Computed densities of states near the Fermi level for crystals that contain silver

The table collects LDA results from SIESTA 5.4.2 for the densities of states near the Fermi level of 9 crystals that contain silver. The calculations start from structures relaxed with PBEsol. The mean atomic mass follows from the formula alone and is not a result of the calculations.

```
crystal,structure,DOS within 0.2 eV of the Fermi level (states/eV per atom),mean atomic mass (u)
K2AgRuF6,Fm-3m,0.759,40
GaAg6Sn,Pmm2,0.263,104
Al2CuAg,Pmmm,0.286,56
AgAuPd2Ge2,P3m1,0.430,110
Ag2SnTe3,Imm2,0.156,120
CuAg2BN2,I4/mmm,0.388,53
AgAuPd2Sn2,P-3m1,0.280,126
AgPb3,P6_3/mmc,0.432,182
LiAg2Sb,Heusler,0.117,86
```

K2AgRuF6 has the highest density of states near the Fermi level in the table (0.759 states/eV per atom), and LiAg2Sb has the lowest density of states near the Fermi level (0.117 states/eV per atom). Across the table, the mean atomic mass does not follow the density of states near the Fermi level in any clear way. Although the density of states near the Fermi level of AgAuPd2Ge2 (0.430 states/eV per atom) is close to that of AgPb3 (0.432 states/eV per atom), the two differ clearly in mean atomic mass, with 110 u and 182 u.